Crystals that contain copper: effective hole mass and band gap

The effective hole mass and band gap given here for 7 crystals that contain copper are computed values. They come from rSCAN calculations carried out with GPAW 26.7.0. The crystal structures were relaxed beforehand with PBE. The column for mean atomic mass needs no calculation. The formula of each crystal determines it.

\begin{tabular}{lrrrr}
\hline
crystal & structure & hole mass (mₑ) & band gap (eV) & mean atomic mass (u) \\
\hline
AlCuS2 & I-42d & 0.857 & 2.09 & 39 \\
Al2CuAgS4 & I-4 & 1.051 & 2.02 & 44 \\
TaCu3SeS3 & R3m & 0.795 & 1.96 & 68 \\
CuI & zinc blende & 0.504 & 1.52 & 95 \\
AlGaCu2Se4 & I-4 & 0.302 & 0.76 & 67 \\
GaCuAsCl & I2\_12\_12\_1 & 0.869 & 0.50 & 61 \\
GaCuAsBr & I2\_12\_12\_1 & 0.558 & 0.36 & 72 \\
\hline
\end{tabular}

The effective hole mass generally decreases with increasing mean atomic mass. This holds for most, though not necessarily all, of the crystals. GaCuAsBr and AlGaCu2Se4 run against this trend. GaCuAsBr has the higher mean atomic mass (72 u against 67 u). Yet its effective hole mass is larger, at 0.558 mₑ against 0.302 mₑ. Of all crystals listed, Al2CuAgS4 has the largest effective hole mass (1.051 mₑ). AlGaCu2Se4 has the smallest effective hole mass (0.302 mₑ).